Calculated bulk modulus, lattice parameter a and density of states near the Fermi level for crystals with the rock-salt structure

Below are 11 crystals with the rock-salt structure. For each, the bulk modulus, lattice parameter a and density of states near the Fermi level were calculated with r2SCAN+rVV10, using VASP.

```
crystal,bulk modulus (GPa),a (Å),DOS within 0.2 eV of the Fermi level (states/eV per atom)
VN,345.3,4.10,0.810
SnPb,49.0,6.25,0.564
ZrAs,129.0,5.45,0.476
InTe,49.3,6.20,0.473
NbC,315.4,4.50,0.360
InAu,81.7,5.65,0.327
TaC,344.1,4.46,0.298
ZrSi,118.1,5.39,0.219
TiC,267.6,4.33,0.130
YBi,60.5,6.30,0.116
YSb,65.3,6.19,0.114
```

An inverse trend is visible. Crystals with a higher bulk modulus mostly show a smaller lattice parameter a. ZrAs is an exception. Its bulk modulus is higher than that of ZrSi (129.0 GPa against 118.1 GPa). Yet its lattice parameter a, 5.45 Å, is larger than that of ZrSi, 5.39 Å. Of all entries, VN has the highest bulk modulus (345.3 GPa). At the other end stands SnPb, with 49.0 GPa.